Calculated values of band gap on the k-point mesh and maximum atomic spin moment for crystals that contain oxygen

Calculations with r2SCAN, carried out in VASP, gave the band gap on the k-point mesh and maximum atomic spin moment of 16 crystals that contain oxygen shown in the table. Prior to these calculations, the structures were relaxed with PBE+U. Gaps under 0.1 eV are given as zero. The mean atomic mass in the table was obtained from the chemical formula and was not a result of the calculations.

| crystal | structure | mean atomic mass (u) | gap on the k-point mesh (eV) | max. spin moment of an atom (μB) |
|---|---|---|---|---|
| Fe3Co3O8 | R-3m | 34 | 0.1 | 4.1 |
| Sr3Mn4CdO8 | Pmmm | 45 | 0.0 | 3.9 |
| Cr4Co3O6F6 | I-43m | 31 | 1.3 | 3.0 |
| Li4Mn3O8 | R-3m | 21 | 1.8 | 2.9 |
| YMnAgO4 | Pbcm | 45 | 0.0 | 2.9 |
| Co2SiO5 | Cmc2_1 | 28 | 0.9 | 2.8 |
| Ca2CrSbO5 | Ima2 | 37 | 0.7 | 2.8 |
| VCuPO4 | P2_1/c | 30 | 1.9 | 2.6 |
| Sr3Cr2IrO9 | C2/c | 47 | 0.4 | 2.6 |
| Ba3VCr2O9 | P6_3/mmc | 47 | 0.0 | 2.5 |
| Mg5ZrCr4O15 | Pmm2 | 26 | 0.2 | 2.0 |
| Nb2NiPb3O9 | Cm | 67 | 2.0 | 1.7 |
| Nb2NiPb2O8 | P2_1/m | 61 | 1.0 | 1.6 |
| Ca5VNi2O10 | I4/mmm | 29 | 0.0 | 1.1 |
| V2CdAs2O10 | Fdd2 | 35 | 0.9 | 1.1 |
| K2Ni3PdO6 | C2/m | 38 | 1.0 | 0.1 |

In this set of crystals, the band gap on the k-point mesh varied without any apparent dependence on the maximum atomic spin moment.